Band gap and static permittivity across crystals that contain nitrogen

The band gap and static permittivity shown below for 15 crystals that contain nitrogen were calculated with PBEsol, with every run done in the unnamed code.

| crystal | band gap (eV) | static relative permittivity |
|---|---|---|
| Y3InN4 (C2/m) | 0.962 | 49.92 |
| ScInN2 (Pmmn) | 1.734 | 42.37 |
| ZnCN2 (R-3m) | 1.999 | 17.00 |
| Sc6AsN5 (P31m) | 1.739 | 15.65 |
| Y2ScBN4 (Cm) | 1.697 | 15.28 |
| MgZn3C4N8 (R-3m) | 1.921 | 15.12 |
| Ca4LiB3N6 (Im-3m) | 2.180 | 14.30 |
| Si2GeN4 (Imma) | 1.840 | 14.17 |
| Ti2N2O (Cmc2_1) | 2.122 | 11.85 |
| ScGa5N6 (R3) | 2.188 | 11.31 |
| Sc3Al5N8 (Pm) | 3.201 | 11.26 |
| AlBN2 (Pmc2_1) | 3.936 | 10.50 |
| MgGa2GeN4 (I-4) | 1.939 | 9.94 |
| BeCN2 (I-42d) | 3.677 | 7.17 |
| BN (wurtzite) | 4.964 | 6.83 |

On the whole, the higher the static permittivity, the smaller the band gap. Compare ZnCN2 and Si2GeN4. The static permittivity of ZnCN2 (17.00) is higher than that of Si2GeN4 (14.17), but the band gap of ZnCN2 (1.999 eV) is larger than that of Si2GeN4 (1.840 eV).